# Ionisation energy and electron affinity calculated for films with (001) faces

We report here the ionisation energy and electron affinity of 8 films with (001) faces, as calculated at the optB88-vdW level in CP2K 2026.2. All calculations were carried out on structures relaxed beforehand with PBE.

```
crystal,crystal structure,film,ionisation energy (eV),electron affinity (eV)
GeO2(001),–,"9 Å, O at the surface",7.3,6.77
SiGeO4(001),P2_1,14.3 Å,8.3,5.69
Ti5Te4(001),I4/m,3.7 Å,4.1,4.01
TiWO4(001),P2_1/c,5.0 Å,5.2,4.78
Si(001),diamond,"13.7 Å, H-capped",5.1,3.85
ScN(001),rock salt,9.0 Å,3.8,3.70
TiGe2O6(001),C2,5.9 Å,8.1,5.29
PtBiTe(001),P2_13,6.8 Å,4.5,4.30
```

SiGeO4(001) shows the highest ionisation energy (8.3 eV) and ScN(001) the lowest (3.8 eV). A larger electron affinity is, on the whole, accompanied by a higher ionisation energy. This tendency is not without exceptions. GeO2(001) has a larger electron affinity than SiGeO4(001) (6.77 eV against 5.69 eV), yet its ionisation energy is lower (7.3 eV against 8.3 eV). Separating the table into the 3 crystals that contain germanium and the others gives mean ionisation energies of 7.9 eV and 4.5 eV respectively.